# Point defects in crystals that contain molybdenum: maximum shift of a host atom and outward shift of the neighbours

This table gives calculated values of the maximum shift of a host atom and outward shift of the neighbours for 9 point defects in crystals that contain molybdenum, obtained with Stillinger-Weber in LAMMPS 22 Jul 2025.

| crystal | defect | max. shift of a host atom (Å) | mean outward shift of neighbours (Å) |
|---|---|---|---|
| WMoTe4 | Mo-on-W antisite, sheet, cell of 36 atoms | 0.00 | 0.001 |
| W2MoS6 | Mo-on-W antisite (site 1 of 2), sheet, cell of 27 atoms | 0.01 | -0.005 |
| WMo2S6 | Mo-on-W antisite, sheet, cell of 36 atoms | 0.01 | -0.005 |
| WMoS4 | W-on-Mo antisite, sheet, cell of 36 atoms | 0.01 | 0.005 |
| Mo3Se2S4 | S-on-Se antisite (site 2 of 2), sheet, cell of 27 atoms | 0.04 | -0.021 |
| MoSeS | Se-on-S antisite, sheet, cell of 36 atoms | 0.04 | 0.021 |
| Mo5Te2Se8 | Te-on-Se antisite (site 4 of 8), sheet, cell of 30 atoms | 0.05 | 0.020 |
| MoTeSe | Te-on-Se antisite, sheet, cell of 36 atoms | 0.06 | 0.030 |
| MoTeS | Te-on-S antisite, sheet, cell of 36 atoms | 0.10 | 0.054 |

The maximum shift of a host atom ranges from 0.00 Å for the Mo-on-W antisite in WMoTe4 to 0.10 Å for the Te-on-S antisite in MoTeS. With some exceptions, the crystals with larger maximum shifts of a host atom are also those with larger outward shifts of the neighbours. Compare the S-on-Se antisite in Mo3Se2S4 (maximum shift of a host atom 0.04 Å, outward shift of the neighbours -0.021 Å) with the Mo-on-W antisite in WMoTe4 (maximum shift of a host atom 0.00 Å, outward shift of the neighbours 0.001 Å). The maximum shift of a host atom is larger for the S-on-Se antisite in Mo3Se2S4, but the outward shift of the neighbours is smaller, contrary to the tendency. Among the 4 crystals that contain tungsten, the maximum shift of a host atom averages 0.01 Å, and among the others it averages 0.06 Å.